## Crystals that contain aluminium: calculated elastic constant C12 and estimated Vickers hardness

Using UPET 0.3.1 with PET-OMAD-S+D3(BJ), the elastic constant C12 and estimated Vickers hardness were calculated for 7 crystals that contain aluminium, and the table below presents them side by side. The mean atomic mass requires no calculation of the crystal at all, since it follows from the formula.

```
crystal             C12 (GPa)  mean atomic mass (u)  estimated Vickers hardness (GPa)
Al2InSb2As (I-4m2)       29.8                    81                                 4
Al5AsP4 (I-4)            56.3                    33                                 6
Al5As2P3 (I-4m2)         37.2                    38                                 6
Al5AsP4 (R3m)            57.3                    33                                 6
GaAlP2 (R3m)             56.4                    40                                 7
Al3AsPN (P3m1)           71.8                    33                                 6
AlP (wurtzite)           64.8                    29                                 6
```

As a tendency, the crystals whose mean atomic mass is higher show a lower elastic constant C12, even if a few do not fit. GaAlP2 and Al5AsP4 (I-4) run against this tendency. GaAlP2 has the higher mean atomic mass (40 u against 33 u), while its elastic constant C12 of 56.4 GPa is higher than the 56.3 GPa of Al5AsP4 (I-4).